**Elastic constant C11, density, elastic constant C12 and elastic constant C13 across crystals that contain germanium**

The table lists elastic constant C11, density, elastic constant C12 and elastic constant C13 for 15 crystals that contain germanium. We compute every value with SevenNet-l3i5, running SevenNet 0.13.0.

```
crystal      structure  C11 (GPa)  density (g/cm³)  C12 (GPa)  C13 (GPa)
NiWGe             I4mm        365             11.9     191.24      227.8
HfGe2SnO8          I-4        361              7.4     169.35      125.4
Hf2V2SiGe         P4mm        179              9.5     166.16       94.2
Ta3Co3SiGe2      P-62m        268             11.8     149.49      181.1
ZrGe5N8           R-3m        380              6.1     139.75       96.3
MgZnGe2O6           R3        316              5.4     133.51       78.5
Mg2HfGeO6           R3        290              6.1     125.18       74.2
Zn2WGeO6            R3        153              6.4      73.90       70.8
NdFeCoGe2        I-4m2        192              8.0      67.78       95.0
GeSn2C           P-4m2         81              6.0      65.11       63.5
BeGeAs2            R3m        110              4.7      52.77       48.1
Sr2TiGeO6        P-3m1        135              4.8      41.18       12.9
Si2GeSn3          P3m1         78              4.7      31.60       31.9
Ge3As4            P31c         48              4.9      26.61       22.8
GeO2            P3_221         60              4.0      21.30       25.1
```

The table shows a clear tendency. Crystals whose density is higher mostly have an elastic constant C13 that is higher too. Ge3As4 breaks this: its density is 4.9 g/cm³ against 4.7 g/cm³ for BeGeAs2, so it has the higher density, yet its elastic constant C13 of 22.8 GPa is lower than the 48.1 GPa of BeGeAs2. The density runs from 4.0 g/cm³ for GeO2 up to 11.9 g/cm³ for NiWGe.